### Crystals that contain selenium: shear modulus, band gap and Poisson's ratio

For 6 crystals that contain selenium, r2SCAN+rVV10 calculations in VASP yield the shear modulus, band gap and Poisson's ratio shown in the table.

| crystal | shear modulus (GPa) | band gap (eV) | Poisson's ratio |
|---|---|---|---|
| Hf4TeSe6S (P3m1) | 23.01 | 0.7 | 0.2133 |
| MgSnSe2 (P4/mmm) | 35.01 | 0.0 | 0.2582 |
| TiSnSe4 (P3m1) | 19.66 | 0.2 | 0.2611 |
| HfSeS (R3m) | 21.87 | 0.5 | 0.2720 |
| AlGaTl2Se4 (I-42m) | 17.29 | 0.8 | 0.2870 |
| CdSe (rock salt) | 34.16 | 0.0 | 0.3007 |

In general, where the shear modulus is higher, the band gap is smaller. Hf4TeSe6S and TiSnSe4 go the other way. Hf4TeSe6S has the higher shear modulus, 23.01 GPa against 19.66 GPa, and still its band gap is larger, 0.7 eV against 0.2 eV.